Calculations with PBE+D2 in Quantum ESPRESSO give the volume per atom and density of states near the Fermi level of the 9 crystals of two elements listed in the table below.

\begin{tabular}{lrr}
\hline
crystal & volume per atom (Å³) & DOS within 0.2 eV of the Fermi level (states/eV per atom) \\
\hline
NiPd (WC type) & 12.841 & 1.931 \\
FeTe (NiAs type) & 18.282 & 0.983 \\
FePd (WC type) & 13.430 & 0.929 \\
NbMo (R-3m) & 17.232 & 0.850 \\
NbMo (Cmmm) & 16.802 & 0.641 \\
ZrTe2 (CdI2 type) & 29.802 & 0.324 \\
ScAl3 (Cu3Au type) & 17.215 & 0.323 \\
LiPd (WC type) & 13.301 & 0.295 \\
BP (Fmm2) & 15.637 & 0.044 \\
\hline
\end{tabular}

Of all the crystals in the table, NiPd has the highest density of states near the Fermi level, 1.931 states/eV per atom, and BP the lowest, 0.044 states/eV per atom. The volume per atom and the density of states near the Fermi level do not appear to be related in any clear way for these crystals.